### Table of electron affinity, ionisation energy and minimum direct gap for films with (010) faces

For 8 films with (010) faces, the table gives the electron affinity, ionisation energy and minimum direct gap as calculated with LDA in CP2K 2026.2. The geometries come from an earlier relaxation with PBE.

\begin{tabular}{lrrrrr}
\hline
crystal & crystal structure & film & electron affinity (eV) & ionisation energy (eV) & minimum direct gap (eV) \\
\hline
MgZnO2(010) & Pmc2\_1 & 11.4 Å & 4.8 & 6.730 & 1.93 \\
MgGeN2(010) & Pna2\_1 & 6.7 Å & 3.9 & 5.735 & 2.03 \\
AlGa2P3(010) & Imm2 & 5.8 Å & 5.4 & 5.723 & 0.63 \\
ZrO2(010) & P2\_1/c & 7.9 Å & 1.9 & 4.079 & 2.20 \\
ScGaN2(010) & Pmmn & 6.7 Å & 3.1 & 4.630 & 1.86 \\
AlGaInBSb4(010) & Cm & 8.5 Å & 4.2 & 4.987 & 0.99 \\
AlGa2Sb2As(010) & – & 9 Å, As at the surface & 4.1 & 4.785 & 0.74 \\
AlTlAsP(010) & Pm & 18.7 Å & 4.7 & 5.153 & 0.56 \\
\hline
\end{tabular}

In the table, MgZnO2(010) has the highest ionisation energy, at 6.730 eV, and ZrO2(010) has the lowest ionisation energy, at 4.079 eV. Crystals with a higher ionisation energy mostly have a larger electron affinity as well.

An exception: MgGeN2(010), with a higher ionisation energy than AlGaInBSb4(010) (5.735 eV against 4.987 eV), has an electron affinity of 3.9 eV, which is smaller than the 4.2 eV of AlGaInBSb4(010). The ionisation energy is almost equal for MgGeN2(010) and AlGa2P3(010), at 5.735 eV and 5.723 eV. Their electron affinity differs clearly: 3.9 eV against 5.4 eV.